Here are the calculated Fermi velocity and maximum atomic spin moment of 11 crystals with the rock-salt structure. Method: WC, run in FLEUR. All crystal structures had been relaxed with PBE before these calculations. Mean atomic masses come from the formulas, not from the calculations.

| crystal | mean atomic mass (u) | mean Fermi velocity (×10⁵ m/s) | max. spin moment of an atom (μB) |
|---|---|---|---|
| NiO | 37.35 | 3.053 | 1.4 |
| PrP | 85.94 | 0.359 | 1.9 |
| ErS | 99.66 | 0.311 | 2.3 |
| ErBi | 188.12 | 0.436 | 2.5 |
| NdO | 80.12 | 0.531 | 3.3 |
| HoTe | 146.26 | 0.292 | 3.3 |
| HoSe | 121.95 | 0.307 | 3.4 |
| HoS | 98.50 | 0.324 | 3.4 |
| HoP | 97.95 | 0.292 | 3.8 |
| MnO | 35.47 | 3.596 | 4.2 |
| TbN | 86.47 | 0.753 | 6.0 |

In most cases, the crystal with the higher mean atomic mass has the lower Fermi velocity. ErBi and HoP break the trend. With 188.12 u, the mean atomic mass of ErBi is higher than the 97.95 u of HoP. The Fermi velocity of ErBi is higher, though: 0.436 ×10⁵ m/s against 0.292 ×10⁵ m/s.